Calculated mean nearest-neighbour distance and maximum atomic spin moment for crystals that contain zinc

Here are 13 crystals that contain zinc. The columns show mean nearest-neighbour distance and maximum atomic spin moment. These are calculated values. The method is PBEsol, and the program is VASP 6.6.1.

\begin{tabular}{lrrr}
\hline
crystal & structure & mean nearest-neighbour distance (Å) & max. spin moment of an atom (μB) \\
\hline
MnZnCdSe3 & Imm2 & 2.50 & 4.25 \\
MgZnCu2O4 & Pm & 1.93 & 0.18 \\
Mn3Zn4Pt & Cmmm & 2.61 & 3.10 \\
Eu2ZnAl3 & R-3m & 2.94 & 6.53 \\
VZnO3 & Cmcm & 1.82 & 0.99 \\
Zn2Fe6SeC & P4/mmm & 2.11 & 2.36 \\
MnZn2 & P4/mmm & 2.51 & 2.79 \\
Mn3Zn & I4/mmm & 2.54 & 2.35 \\
Mn2ZnO4 & I4\_1/a & 1.93 & 3.61 \\
EuZnSb & P6\_3/mmc & 2.83 & 6.60 \\
MnZnSe2 & P-3m1 & 2.65 & 4.17 \\
TiZnAg2O4 & P-3m1 & 2.01 & 0.42 \\
Mn2Zn4FePt & Pmmm & 2.61 & 3.17 \\
\hline
\end{tabular}

Compare the maximum atomic spin moment with the mean nearest-neighbour distance. Crystals with a larger maximum atomic spin moment mostly have a larger mean nearest-neighbour distance too. This is a tendency, not a rule. Mn2ZnO4 and Mn3Zn break this trend. Mn2ZnO4 has the larger maximum atomic spin moment of the two, 3.61 μB against 2.35 μB. Yet its mean nearest-neighbour distance is smaller: 1.93 Å against 2.54 Å. Split the table into two groups. The 4 crystals that contain oxygen have a mean maximum atomic spin moment of 1.30 μB. The rest average 3.92 μB.